Crystals of space group P-4m2: minimum optical phonon frequency, density and bulk modulus

The table below lists 8 crystals of space group P-4m2. For each crystal it gives the minimum optical phonon frequency, density and bulk modulus. All values were calculated with PBE in Quantum ESPRESSO.

| crystal | min. optical phonon at Γ (cm⁻¹) | density (g/cm³) | bulk modulus (GPa) |
|---|---|---|---|
| GaAlSb2 | 59.2 | 4.7 | 48.41 |
| Ga2SbP | 68.8 | 4.8 | 55.55 |
| Al2BiAs | 54.2 | 5.0 | 47.30 |
| MgCu2Se2 | 41.9 | 5.1 | 55.38 |
| InAlN2 | 199.9 | 5.4 | 153.99 |
| Cd2TeSe | 37.6 | 5.4 | 39.56 |
| Ga4BiSb3 | 36.4 | 5.7 | 39.91 |
| Hg2TeSe | 16.1 | 7.5 | 38.20 |

Now compare the density with the minimum optical phonon frequency. Crystals with a higher density mostly have a lower minimum optical phonon frequency. This is a tendency, not a strict rule. Take InAlN2 and Al2BiAs as a counterexample. Their density values are 5.4 g/cm³ and 5.0 g/cm³. Their minimum optical phonon frequency values are 199.9 cm⁻¹ and 54.2 cm⁻¹. So InAlN2 has the higher density, but its minimum optical phonon frequency is higher. The density is highest for Hg2TeSe. Its value is 7.5 g/cm³. The density is lowest for GaAlSb2. Its value is 4.7 g/cm³. Take the 3 crystals that contain selenium. Their density averages 6.0 g/cm³. The other crystals average 5.1 g/cm³.